# Computed values for crystals of the CdI2 type: lattice parameter c and density of states near the Fermi level

The table covers 15 crystals of the CdI2 type. Its columns give the lattice parameter c and density of states near the Fermi level, as calculated with WC in SIESTA.

| crystal | c (Å) | DOS within 0.2 eV of the Fermi level (states/eV per atom) |
|---|---|---|
| GaIn2 | 7.985 | 0.385 |
| Al2In | 7.467 | 0.426 |
| Al2Ga | 7.021 | 0.384 |
| In2Cu | 6.444 | 0.343 |
| Al2Cu | 6.222 | 0.267 |
| Fe2Ni | 6.181 | 0.917 |
| Ga2Cu | 6.012 | 0.261 |
| MnCo2 | 5.950 | 1.538 |
| BaGe2 | 5.247 | 0.095 |
| BaSi2 | 5.229 | 0.347 |
| SrSi2 | 5.048 | 0.223 |
| MgSi2 | 4.893 | 0.199 |
| CaSi2 | 4.825 | 0.197 |
| Mo2C | 4.631 | 0.477 |
| LiSi2 | 4.361 | 0.391 |

Of the crystals in the table, GaIn2 has the largest lattice parameter c, at 7.985 Å. LiSi2 has the smallest, at 4.361 Å. In this table, the lattice parameter c and the density of states near the Fermi level show no clear relation. Al2Cu and Fe2Ni show how the density of states near the Fermi level can differ at a similar lattice parameter c. The lattice parameter c is 6.222 Å and 6.181 Å. The density of states near the Fermi level is 0.267 states/eV per atom and 0.917 states/eV per atom. Going down the group gives the series MgSi2 4.893 Å, CaSi2 4.825 Å, SrSi2 5.048 Å, BaSi2 5.229 Å. The lattice parameter c goes up at some steps and down at others. Averaged over the 3 crystals that contain indium, the lattice parameter c is 7.299 Å. Averaged over the others, it is 5.468 Å.